## Computed change in volume per atom and distance to the site's neighbours for antimony-doped crystals

Calculations with PET-OMat-S+D3(BJ) in UPET gave the change in volume per atom and distance to the site's neighbours of 11 antimony-doped crystals, which are listed in the table.

```
crystal    crystal structure                      defect  change in volume (%)  mean distance to neighbours (Å)
SnS2               CdI2 type  Sb-doped, cell of 27 atoms                  -0.7                             2.62
BiTe                   P-3m1  Sb-doped, cell of 36 atoms                  -0.4                             2.98
Si4SnC5                 P3m1  Sb-doped, cell of 70 atoms                  -0.2                             2.06
TiSnPb2O6                R3m  Sb-doped, cell of 30 atoms                   1.1                             2.11
GaSe                P6_3/mmc  Sb-doped, cell of 32 atoms                   1.2                             2.60
GaAs             zinc blende  Sb-doped, cell of 32 atoms                   1.5                             2.60
HfSeS                   P3m1  Sb-doped, cell of 27 atoms                   1.5                             2.71
Ga2S3                     Cc  Sb-doped, cell of 40 atoms                   2.1                             2.60
WSeS                   P-6m2  Sb-doped, cell of 24 atoms                   2.2                             2.74
Zn2SeS                 P-4m2  Sb-doped, cell of 32 atoms                   2.6                             2.54
MoSe2               P6_3/mmc  Sb-doped, cell of 24 atoms                   3.4                             2.72
```

Sorting by the change in volume per atom did not bring the distance to the site's neighbours into any clear order here. The distance to the site's neighbours was largest for Sb-doped BiTe, with 2.98 Å, and smallest for Sb-doped Si4SnC5, with 2.06 Å.